Calculated bulk modulus and elastic constant C33 across crystals that contain titanium

The table lists the bulk modulus and elastic constant C33 of 8 crystals that contain titanium, which we calculate with PET-OMat-S in UPET 0.3.1. We derive the mean atomic mass from the formula, not from the calculations.

```
crystal     structure  bulk modulus (GPa)  mean atomic mass (u)  C33 (GPa)
TiAl10W          P312               106.0                  41.8     218.23
Ti2MnRh        P4/mmm               184.5                  63.4     324.65
TiVMoC2           R3m               225.3                  43.8     391.10
Ti2TaNbCo8       P3m1               187.7                  70.1     324.86
TiRe2        P6_3/mmc               259.4                 140.1     373.96
LiTiC2O6          R32                66.0                  17.5     123.48
TiGa2Ag         I-4m2                92.0                  73.8     117.31
Ti4MoN5          R-3m               284.8                  35.7     422.12
```

The table places Ti4MoN5 at the top in bulk modulus, with 284.8 GPa, and LiTiC2O6 at the bottom, with 66.0 GPa. Crystals with a higher bulk modulus mostly have a higher elastic constant C33 as well. One exception involves TiRe2 and TiVMoC2. The bulk modulus of TiRe2 is higher (259.4 GPa against 225.3 GPa), but its elastic constant C33 is lower (373.96 GPa against 391.10 GPa).